We calculated the lattice parameter b, formation energy and mean nearest-neighbour distance of 12 crystals of space group Pm that contain boron using PBEsol as implemented in GPAW 26.7.0, and the results are collected in the following table.

```
crystal      b (Å)  formation energy (eV/atom)  mean nearest-neighbour distance (Å)
Ti5NiSiPbB   3.389                     -0.4362                                 2.42
AlBSbAs      3.810                      0.1897                                 2.27
TaW3Mo2B2P2  3.127                     -0.3473                                 2.27
Co4W4B2AsP   3.407                     -0.3599                                 2.23
FeNiBP       3.220                     -0.1699                                 2.05
AlAuIr3B7    3.177                      0.0529                                 2.00
MnFe3B4      2.952                     -0.4610                                 1.96
AlFe3AuB7    2.822                     -0.0509                                 1.93
MnW3B8       2.986                     -0.3594                                 1.90
Al2B2P3N     3.302                     -0.3755                                 1.88
ZnHgSi2B4C2  2.892                      0.4297                                 1.87
Al2B2PN3     2.813                     -0.5655                                 1.73
```

Across the table, the mean nearest-neighbour distance generally follows the lattice parameter b: where the lattice parameter b is larger, the mean nearest-neighbour distance is usually larger too. Not all pairs follow the trend. For Al2B2P3N, the lattice parameter b is larger than for TaW3Mo2B2P2 (3.302 Å against 3.127 Å), while the mean nearest-neighbour distance of Al2B2P3N (1.88 Å) is smaller than that of TaW3Mo2B2P2 (2.27 Å). These calculations do not establish that all of the crystals can be made. Some of them exist only on paper.